This brief covers 9 crystals of space group P3m1. Their density and lattice parameter a were calculated with PBE+D3(BJ), run in GPAW.

```
crystal     density (g/cm³)  a (Å)
ZnIn2Ag2S5            4.592  3.959
AgAuIBr               7.409  4.316
MgZnSe2               4.246  4.081
HgPb2I6               6.397  4.447
ZnBeSe2               4.912  3.793
Ga5InAs6              5.258  4.062
CaClF                 2.599  3.938
CdHgSeS               6.469  4.250
W2TeS3                8.684  3.231
```

In this table the density and the lattice parameter a show no clear relation.

Such calculations cannot confirm that all of these crystals can be made. Some have so far existed only on paper.